**Computed band gaps of crystals of space group R-3**

I ran HSE06@PBE calculations in GPAW 26.7.0 for 10 crystals of space group R-3, and the table gives their band gaps. Before these calculations, I relaxed the crystal structures with r2SCAN. The mean atomic mass in the table is not a result of the calculations. It follows from the formula of each crystal.

| crystal | mean atomic mass (u) | band gap (eV) |
|---|---|---|
| LuInO3 | 67.56 | 4.5 |
| CsBiF6 | 56.98 | 5.4 |
| RbBiF6 | 51.05 | 5.4 |
| AgNbO3 | 49.75 | 4.1 |
| Sr6Li2SbAsO12 | 42.19 | 4.9 |
| BaSnB2O6 | 37.37 | 5.7 |
| SrSnB2O6 | 32.39 | 5.7 |
| CaSnB2O6 | 27.64 | 5.8 |
| MgSnB2O6 | 26.06 | 5.8 |
| LiAsF6 | 24.48 | 8.2 |

In this set, LiAsF6 has the largest band gap and AgNbO3 the smallest band gap, with values of 8.2 eV and 4.1 eV. The mean atomic mass and the band gap tend to move in opposite directions in this set. An exception to this is CsBiF6. Its mean atomic mass (56.98 u) is higher than that of AgNbO3 (49.75 u), yet its band gap (5.4 eV) is larger than the 4.1 eV of AgNbO3. I split the table into the 7 crystals that contain oxygen and the others. The mean band gap is 5.2 eV in the first group and 6.3 eV in the second.